For 6 crystals of space group Pm-3m that contain fluorine, the band gaps given in the table were obtained from r2SCAN calculations performed with GPAW 26.7.0. All calculations were carried out on structures that had been relaxed beforehand using PBE. The column of mean atomic masses is derived from the formulas and is not a result of the calculations.

| crystal | band gap (eV) | mean atomic mass (u) |
|---|---|---|
| Ca3MgF8 | 7.067 | 24.7 |
| CaMg3F8 | 6.951 | 22.1 |
| Na4ClF3 | 6.247 | 23.1 |
| Na4Cl3F | 5.761 | 27.2 |
| Sr3CdF8 | 5.435 | 43.9 |
| Zn3CdF8 | 3.715 | 38.4 |

Of all entries, Ca3MgF8 shows the largest band gap, 7.067 eV, and Zn3CdF8 the smallest, 3.715 eV. Across the table, the band gap generally runs opposite to the mean atomic mass: where the mean atomic mass is higher, the band gap is usually smaller. Not all pairs follow the trend. For Ca3MgF8, the mean atomic mass is higher than for CaMg3F8 (24.7 u against 22.1 u), while the band gap of Ca3MgF8 (7.067 eV) is larger than that of CaMg3F8 (6.951 eV).